Calculations with LDA in VASP gave the effective electron mass and mean nearest-neighbour distance of 11 crystals of three elements, which are listed in the table.

```json
[
  {"crystal": "ZrHfO4", "structure": "P2_1", "electron mass (mₑ)": 1.276, "mean nearest-neighbour distance (Å)": 2.06},
  {"crystal": "HfSi2O6", "structure": "C222", "electron mass (mₑ)": 0.565, "mean nearest-neighbour distance (Å)": 1.65},
  {"crystal": "KGe3P3", "structure": "Pmc2_1", "electron mass (mₑ)": 0.431, "mean nearest-neighbour distance (Å)": 2.45},
  {"crystal": "WTeO6", "structure": "P4mm", "electron mass (mₑ)": 0.296, "mean nearest-neighbour distance (Å)": 1.86},
  {"crystal": "ScInN2", "structure": "Cm", "electron mass (mₑ)": 0.252, "mean nearest-neighbour distance (Å)": 2.10},
  {"crystal": "Ge3SnO8", "structure": "C2/m", "electron mass (mₑ)": 0.233, "mean nearest-neighbour distance (Å)": 1.90},
  {"crystal": "Ga3AlN4", "structure": "P3m1", "electron mass (mₑ)": 0.225, "mean nearest-neighbour distance (Å)": 1.91},
  {"crystal": "Mg3Te2Se", "structure": "P3m1", "electron mass (mₑ)": 0.188, "mean nearest-neighbour distance (Å)": 2.65},
  {"crystal": "In2IBr", "structure": "Cm", "electron mass (mₑ)": 0.165, "mean nearest-neighbour distance (Å)": 3.06},
  {"crystal": "ZnCd6S7", "structure": "I-4m2", "electron mass (mₑ)": 0.115, "mean nearest-neighbour distance (Å)": 2.46},
  {"crystal": "Li2Zn3Te4", "structure": "P-43m", "electron mass (mₑ)": 0.115, "mean nearest-neighbour distance (Å)": 2.63}
]
```

The effective electron mass mostly fell as the mean nearest-neighbour distance rose across the table. Against this, ZrHfO4 had a larger mean nearest-neighbour distance than WTeO6 (2.06 Å and 1.86 Å), while its effective electron mass was larger (1.276 mₑ and 0.296 mₑ).